This section records the work function and density of states near the Fermi level calculated for 14 films with (010) faces. All values came from PBE calculations carried out in CP2K. Before these calculations, the structures had been relaxed using PBEsol.

\begin{tabular}{lrrrr}
\hline
crystal & crystal structure & film & work function (eV) & DOS within 0.2 eV of the Fermi level (states/eV per atom) \\
\hline
NiCu5(010) & C2/m & 7.5 Å & 4.502 & 0.46 \\
Hf2Ta3C5(010) & Immm & 9.0 Å & 3.718 & 0.22 \\
TaNbC2(010) & C2/m & 7.9 Å & 3.899 & 0.50 \\
WMo3Si8(010) & Immm & 3.9 Å & 4.444 & 1.07 \\
Pd3P(010) & Pnma & 7.4 Å & 4.594 & 0.38 \\
AgMo(010) & P2\_1/m & 8.2 Å & 4.462 & 0.61 \\
TiSiGe(010) & Fdd2 & 10.8 Å & 3.826 & 0.64 \\
BaSrRh4Ge4(010) & C2/m & 8.4 Å & 3.795 & 0.53 \\
YTaSi2(010) & Pmc2\_1 & 5.3 Å & 3.501 & 0.86 \\
W2Si3Ge(010) & Cmmm & 11.9 Å & 4.434 & 0.46 \\
TiVSi4(010) & Amm2 & 5.2 Å & 4.603 & 0.71 \\
Nb6AsP5(010) & Imm2 & 15.0 Å & 4.715 & 0.44 \\
Si2Ge3Pb(010) & Imm2 & 18.3 Å & 4.409 & 0.17 \\
TaNb2N3(010) & Cm & 5.9 Å & 4.193 & 0.61 \\
\hline
\end{tabular}

No crystal in the table exceeded Nb6AsP5(010) in work function (4.715 eV), and none fell below YTaSi2(010) (3.501 eV). Across these crystals, the work function varied without any evident pattern with respect to the density of states near the Fermi level. Splitting the table gave a mean work function of 3.828 eV for the 4 crystals that contain tantalum and of 4.378 eV for the others.